**Band gap and surface energy for films that contain rubidium, as calculated**

We list below the band gap and surface energy of 8 films that contain rubidium. None of these numbers is measured: all come from LDA calculations run in GPAW 26.7.0.

```
crystal         crystal structure    film  band gap (eV)  surface energy (J/m²)
RbGaF4(100)                 I-4m2   7.4 Å            5.0                   0.06
RbF(001)                rock salt  16.4 Å            5.2                   0.23
RbScO2(11-20)                R-3m   4.8 Å            2.1                   1.24
Rb2PdTe2(100)                Immm   5.9 Å            0.0                   0.63
RbC8(10-10)                P6/mmm  12.8 Å            0.0                   3.04
RbKCl2(110)                P4/mmm   9.4 Å            4.8                   0.17
RbKRe4As4(010)               C2/m   4.0 Å            0.0                   1.38
RbBr(110)               CsCl type   5.6 Å            3.7                   0.23
```

On the whole, the band gap is smaller where the surface energy is higher, although this is a tendency and not a strict rule. One exception: RbF(001) has a higher surface energy than RbKCl2(110) (0.23 J/m² against 0.17 J/m²), while its band gap is larger (5.2 eV against 4.8 eV). Of all the crystals in the table, RbC8(10-10) has the highest surface energy, 3.04 J/m², and RbGaF4(100) the lowest, 0.06 J/m².